The table below lists the effective electron mass and band gap of 11 crystals that contain yttrium, all calculated with SCAN in VASP. Note for reference: the atomic positions and cells were relaxed with PBE before these calculations were run.

```
crystal               electron mass (mₑ)  band gap (eV)
YAl2In3N6 (Cm)                      0.17           1.15
YGaN2 (Pmc2_1)                      0.25           1.47
Y3Sc2Al6InN12 (P31m)                0.29           2.39
LaYAl2O6 (P-3m1)                    0.40           3.94
LuYO3 (R32)                         0.44           4.75
YAl3P3N (Cm)                        0.48           1.52
LaYAl2O6 (Pm)                       0.52           2.69
LaLu2YO6 (Pm)                       0.57           3.99
LaYAl2O6 (R32)                      1.24           5.14
YScAl2O6 (R32)                      3.11           4.50
Y2TaNbO8 (P2)                       3.53           3.94
```

For the effective electron mass, the extremes are Y2TaNbO8 (3.53 mₑ) and YAl2In3N6 (0.17 mₑ), the former being the largest and the latter the smallest. As a general trend, a crystal with a larger effective electron mass tends to have a larger band gap too.

The trend does not hold for Y2TaNbO8 and LuYO3. Although the effective electron mass of Y2TaNbO8 is larger (3.53 mₑ against 0.44 mₑ), its band gap of 3.94 eV is smaller than the 4.75 eV of LuYO3. Compare also YAl3P3N with LaYAl2O6 (P-3m1). Of the two, YAl3P3N has the larger effective electron mass, 0.48 mₑ as opposed to 0.40 mₑ, and yet the smaller band gap, 1.52 eV as opposed to 3.94 eV.

Some of these crystals exist only on paper, and calculations of this kind do not show whether all of them can be made.